# On the mean nearest-neighbour distance and surface energy of films with (101) faces

We calculated the mean nearest-neighbour distance and surface energy of 8 films with (101) faces with PET-MAD-S 1.6 in UPET. The table reports the results.

```
crystal       crystal structure    film  mean nearest-neighbour distance (Å)  surface energy (J/m²)
Ta2Co(101)               I4/mcm   3.9 Å                                 2.41                   2.93
Al3Ru2(101)              I4/mmm  12.0 Å                                 2.51                   2.72
Zr2Si(101)               I4/mcm  10.3 Å                                 2.75                   2.03
TiAl(101)                P4/mmm   6.9 Å                                 2.79                   1.87
Zr2Al(101)               I4/mcm  16.9 Å                                 2.84                   1.76
PdPt(101)                P4/mmm   6.8 Å                                 2.72                   1.67
Al2Cu(101)               I4/mcm   5.6 Å                                 2.46                   1.24
Al4CuPt(101)             P4/mmm  13.4 Å                                 2.49                   1.22
```

The mean nearest-neighbour distance is largest for Zr2Al(101) (2.84 Å). It is smallest for Ta2Co(101) (2.41 Å). Within this set, knowing the mean nearest-neighbour distance of a crystal says little about its surface energy.